Results: minimum optical phonon frequency and band gap for crystals of space group Cm

For 9 crystals of space group Cm I calculated the minimum optical phonon frequency and band gap with PBEsol, using VASP. The results are in the table. The mean atomic mass in the table is not a calculated result. It follows from the formula.

\begin{tabular}{lrrr}
\hline
crystal & mean atomic mass (u) & min. optical phonon at Γ (cm⁻¹) & band gap (eV) \\
\hline
Sc4AsN3 & 37.1 & 102.46 & 0.98 \\
Si3Ge3SnC & 54.1 & 88.07 & 0.00 \\
KPH2SO3 & 19.0 & 82.94 & 4.63 \\
Al5InP6 & 36.3 & 80.72 & 1.45 \\
Sc2GaInS6 & 46.7 & 57.66 & 1.40 \\
TaNbBi2 & 173.0 & 57.14 & 0.00 \\
ZnSnTe2 & 109.8 & 55.10 & 0.00 \\
MgIn2Sb & 93.9 & 47.58 & 0.00 \\
GaInSb2 & 107.0 & 42.00 & 0.00 \\
\hline
\end{tabular}

On the whole, the minimum optical phonon frequency is lower where the mean atomic mass is higher. I note Sc4AsN3 against KPH2SO3 as an exception: the mean atomic mass is 37.1 u vs. 19.0 u, so the mean atomic mass of Sc4AsN3 is higher, while its minimum optical phonon frequency, 102.46 cm⁻¹, is higher than the 82.94 cm⁻¹ I get for KPH2SO3. The minimum optical phonon frequency ranges from 42.00 cm⁻¹ for GaInSb2 to 102.46 cm⁻¹ for Sc4AsN3. Band gaps from PBEsol are usually smaller than measured ones.